I ran PBEsol calculations in VASP for 14 phosphorus vacancies, and the table gives the resulting maximum gap near the Fermi level and maximum atomic spin moment.

| crystal | crystal structure | defect | max. gap near the Fermi level (eV) | max. spin moment of an atom (μB) |
|---|---|---|---|---|
| MgSiP2 | I-42d | P vacancy, cell of 31 atoms | 0.42 | 0.088 |
| GaAlP2 | P3m1 | P vacancy (next to 3 Al and 1 Ga), cell of 35 atoms | 0.77 | 0.137 |
| Al4GaP5 | Cm | P vacancy (site 2 of 5), cell of 29 atoms | 1.00 | 0.146 |
| ScInPN | R3m | P vacancy, cell of 27 atoms | 0.75 | 0.250 |
| B2PN | R3m | P vacancy, cell of 51 atoms | 0.59 | 0.343 |
| GaPO4 | I-4 | P vacancy, cell of 29 atoms | 2.95 | 0.202 |
| Cs3P2Cl9 | P-3m1 | P vacancy, cell of 27 atoms | 2.06 | 0.230 |
| AlB3P4 | P-4m2 | P vacancy (next to 2 B), cell of 31 atoms | 0.45 | 0.067 |
| AgPS3 | C2/m | P vacancy, cell of 29 atoms | 0.94 | 0.146 |
| YPO4 | I4_1/amd | P vacancy, cell of 35 atoms | 3.33 | 1.104 |
| Al3InP4 | P-43m | P vacancy, cell of 31 atoms | 1.13 | 0.044 |
| BP | wurtzite | P vacancy, cell of 47 atoms | 0.92 | 0.249 |
| AlP | Imm2 | P vacancy, −1% biaxial strain in the (110) plane, cell of 31 atoms | 1.08 | 0.066 |
| AlInP2 | R3m | P vacancy (next to 3 Al and 1 In), cell of 27 atoms | 0.85 | 0.042 |

There was no clear trend between the maximum atomic spin moment and the maximum gap near the Fermi level in this set. The maximum gap near the Fermi level ranged from 0.42 eV for the P vacancy in MgSiP2 up to 3.33 eV for the P vacancy in YPO4.